This brief covers 6 point defects in crystals that contain aluminium. Their substitution energy and density of states near the Fermi level, as listed in the table, were calculated with r2SCAN+SOC in the unnamed code.

```
crystal    crystal structure                      defect  substitution energy (eV)  DOS within 0.4 eV of the Fermi level (states/eV per atom)
AlRu               CsCl type  Li-doped, cell of 32 atoms                     2.696                                                       0.79
Ba3Al3Ga2           P6_3/mmc  Li-doped, cell of 32 atoms                     1.410                                                       0.44
NbAlRu2              Heusler  Sn-doped, cell of 32 atoms                     1.750                                                       0.33
MnAl12                  Im-3  Ga-doped, cell of 26 atoms                     0.096                                                       0.29
Al3Cu2                 P-3m1  Si-doped, cell of 30 atoms                     1.055                                                       0.24
TaAl3                 I4/mmm   W-doped, cell of 36 atoms                     0.903                                                       0.18
```

A higher density of states near the Fermi level is, for the most part, accompanied by a higher substitution energy. The tendency does not hold for Li-doped Ba3Al3Ga2 and Sn-doped NbAlRu2. Although Li-doped Ba3Al3Ga2 has a higher density of states near the Fermi level (0.44 states/eV per atom, against 0.33 states/eV per atom for Sn-doped NbAlRu2), its substitution energy of 1.410 eV is lower than the 1.750 eV of Sn-doped NbAlRu2.